For 10 elemental crystals, the density of states near the Fermi level and Fermi velocity were computed at the WC+SOC level with Elk. The results are collected in the table. All crystal structures had first been relaxed with PBEsol before the values were calculated.

| crystal | DOS within 0.2 eV of the Fermi level (states/eV per atom) | mean Fermi velocity (×10⁵ m/s) |
|---|---|---|
| Sn (I4/mmm) | 0.5 | 15.1 |
| Cu (I4/mmm) | 0.3 | 10.7 |
| Cu (hcp) | 0.3 | 9.6 |
| W (bcc) | 0.4 | 7.9 |
| Ir (fcc) | 0.9 | 7.5 |
| Ru (fcc) | 1.0 | 6.9 |
| Rh (fcc) | 1.3 | 6.1 |
| Mo (fcc) | 1.2 | 5.5 |
| Tc (hcp) | 1.0 | 5.1 |
| Lu (hcp) | 1.7 | 2.9 |

Where the density of states near the Fermi level is higher, the Fermi velocity is, as a rule, lower. Against this trend, the Fermi velocity of Sn (15.1 ×10⁵ m/s) is higher than that of Cu (hcp) (9.6 ×10⁵ m/s), even though the density of states near the Fermi level of Sn (0.5 states/eV per atom) is higher than that of Cu (hcp) (0.3 states/eV per atom).